Poisson's ratio, Young's modulus and minimum direct gap of crystals that contain lanthanum

We calculated the Poisson's ratio, Young's modulus and minimum direct gap of 6 crystals that contain lanthanum. The method was LDA. The calculations ran in CP2K.

```
crystal                    Poisson's ratio  Young's modulus (GPa)  minimum direct gap (eV)
CsLaTe2 (R-3m)                       0.268                   42.9                      1.8
LaAlO3 (cubic perovskite)            0.217                  370.2                      3.4
La2Se3 (R-3m)                        0.340                   27.4                      2.0
La2SnPbO6 (R-3)                      0.315                  110.1                      2.6
LaSc2S4I (P4/mmm)                    0.385                   41.0                      0.4
LaYS3 (P3m1)                         0.372                   56.0                      1.9
```

The largest minimum direct gap in the table belongs to LaAlO3, at 3.4 eV. The smallest belongs to LaSc2S4I, at 0.4 eV. The Young's modulus and the minimum direct gap tend to rise together. There may be exceptions. Not every pair follows the trend. For CsLaTe2, the Young's modulus is 42.9 GPa and the minimum direct gap is 1.8 eV. For La2Se3, they are 27.4 GPa and 2.0 eV. So CsLaTe2 has the higher Young's modulus but the smaller minimum direct gap.